## Table of calculated density of states near the Fermi level and work function for films that contain nitrogen

For 10 films that contain nitrogen, the density of states near the Fermi level and work function were calculated with PW91. The calculations were performed with SIESTA 5.4.2, and the results are collected in the table. Prior to these calculations, all structures had been relaxed with PBE.

```
crystal,crystal structure,film,DOS within 0.2 eV of the Fermi level (states/eV per atom),work function (eV)
Ti4NbN5(001),Immm,7.6 Å,0.595,2.8
ZrHfN2(010),C2/m,4.8 Å,0.663,3.0
Ti2CN(110),P4/mmm,4.3 Å,0.388,3.1
Ti2CrN3(010),Immm,8.4 Å,0.324,3.3
TiNbN2(11-20),P-6m2,8.9 Å,0.663,3.4
TaN(10-10),P-62m,15.1 Å,0.356,3.5
HfNbN2(010),C2/m,7.7 Å,0.609,3.5
Zr2Ti2NbN5(100),C2/m,18.2 Å,0.411,3.7
WMoN2(11-20),P6_3/mmc,7.2 Å,0.581,4.2
RuMoN2(11-20),P6_3/mmc,5.8 Å,0.628,4.3
```

When the crystals are compared by work function, no consistent trend in the density of states near the Fermi level is observed. The mean work function amounts to 3.3 eV for the 5 crystals that contain titanium and to 3.7 eV for all other crystals in the table. Of the crystals listed, RuMoN2(11-20) has the largest work function (4.3 eV) and Ti4NbN5(001) the smallest work function (2.8 eV).